Product of resistivity and mean free path, maximum zone-centre phonon frequency without LO shift, Drude plasma energy and Fermi velocity of crystals of space group P-3m1

The product of resistivity and mean free path, maximum zone-centre phonon frequency without LO shift, Drude plasma energy and Fermi velocity of 9 crystals of space group P-3m1 are given in the table. All of them were obtained from calculations with PBEsol in VASP.

| crystal | resistivity × mean free path (×10⁻¹⁶ Ω m²) | max. phonon at Γ, no LO shift (cm⁻¹) | Drude plasma energy (eV) | mean Fermi velocity (×10⁵ m/s) |
|---|---|---|---|---|
| WMoC2 | 13.633 | 715.31 | 4.214 | 3.61 |
| TaMoC2 | 8.912 | 665.91 | 4.984 | 3.94 |
| ZrTaN2 | 9.795 | 514.31 | 5.363 | 4.96 |
| Al2Co | 8.712 | 345.82 | 5.743 | 4.58 |
| Ni2Pd | 4.742 | 273.76 | 6.463 | 2.57 |
| PdPtSn2 | 9.857 | 211.34 | 7.151 | 8.98 |
| RhRu | 4.962 | 276.92 | 7.538 | 4.59 |
| Ag2AuSb | 10.077 | 162.18 | 7.748 | 9.91 |
| AgSn3 | 8.823 | 124.18 | 8.116 | 9.25 |

WMoC2 has the highest maximum zone-centre phonon frequency without LO shift in the table, at 715.31 cm⁻¹. The lowest maximum zone-centre phonon frequency without LO shift belongs to AgSn3, at 124.18 cm⁻¹. On the whole, the Drude plasma energy goes down as the maximum zone-centre phonon frequency without LO shift goes up: where the maximum zone-centre phonon frequency without LO shift is higher, the Drude plasma energy is mostly lower. Compare RhRu with Ni2Pd: the maximum zone-centre phonon frequency without LO shift is 276.92 cm⁻¹ for RhRu and 273.76 cm⁻¹ for Ni2Pd, so RhRu has the higher maximum zone-centre phonon frequency without LO shift. Even so, its Drude plasma energy of 7.538 eV is higher than the 6.463 eV of Ni2Pd.